## Calculated minimum direct gap and formation energy for crystals that contain tungsten

Using GPAW at the PBEsol level, we computed the minimum direct gap and formation energy of 7 crystals that contain tungsten. The table collects these results. The mean atomic mass is included for comparison. It is taken from the formula and does not depend on the calculations.

```
crystal           mean atomic mass (u)  minimum direct gap (eV)  formation energy (eV/atom)
BaCaW2O8 (I-4)                    56.1                    4.283                       -2.65
BaMgWMoO8 (I-4)                   47.5                    3.206                       -2.39
Sr2MgWO6 (Fm-3m)                  47.9                    2.905                       -2.82
TiWO5 (Pm)                        44.5                    1.639                       -2.47
WMoO6 (P2_1)                      47.0                    1.375                       -2.09
WMoO6 (P4cc)                      47.0                    0.745                       -2.07
LiLaW2Se8 (I-4)                   95.4                    0.384                       -0.53
```

Of the crystals in the table, LiLaW2Se8 has the highest formation energy, -0.53 eV/atom, and Sr2MgWO6 has the lowest, -2.82 eV/atom. Compare the minimum direct gap with the formation energy: where the first is larger, the second is usually lower. A counterexample is found in BaCaW2O8 and Sr2MgWO6: 4.283 eV against 2.905 eV in minimum direct gap, so BaCaW2O8 has the larger minimum direct gap, but -2.65 eV/atom against -2.82 eV/atom in formation energy, so its formation energy is higher.